### Results for crystals that contain aluminium: minimum optical phonon frequency, formation energy and maximum zone-centre phonon frequency without LO shift

Each of the 9 crystals that contain aluminium below was calculated with PBEsol in VASP, and the table gives the resulting minimum optical phonon frequency, formation energy and maximum zone-centre phonon frequency without LO shift.

| crystal | structure | min. optical phonon at Γ (cm⁻¹) | formation energy (eV/atom) | max. phonon at Γ, no LO shift (cm⁻¹) |
|---|---|---|---|---|
| Al2In2BiAs3 | Amm2 | 22 | -0.16 | 336 |
| AlIn4As3P2 | C2 | 62 | -0.25 | 404 |
| Al5Ni | P2/m | 98 | -0.15 | 393 |
| Al2Si2O7 | Fd-3m | -186 | -2.75 | 967 |
| MgAlGaO4 | R3m | 129 | -2.48 | 706 |
| AlGaAsP | P3m1 | 50 | -0.43 | 427 |
| ScAlN2 | P-3m1 | 125 | -1.67 | 748 |
| AlInO3 | I4/mcm | -275 | -2.23 | 880 |
| Al3Ga2P4N | Cm | 91 | -0.54 | 612 |

The formation energy is highest for Al5Ni (-0.15 eV/atom) and lowest for Al2Si2O7 (-2.75 eV/atom). Crystals with a higher formation energy mostly have a lower maximum zone-centre phonon frequency without LO shift, though not in every case.

Compare Al5Ni and Al2In2BiAs3: the formation energy is -0.15 eV/atom for Al5Ni and -0.16 eV/atom for Al2In2BiAs3, while the maximum zone-centre phonon frequency without LO shift is 393 cm⁻¹ and 336 cm⁻¹. So here the higher formation energy goes with the higher maximum zone-centre phonon frequency without LO shift. The 3 crystals that contain oxygen have a mean formation energy of -2.49 eV/atom, the others one of -0.53 eV/atom.

Negative entries in the phonon table are the usual way of writing imaginary frequencies. An imaginary frequency means the structure, as given, is not stable.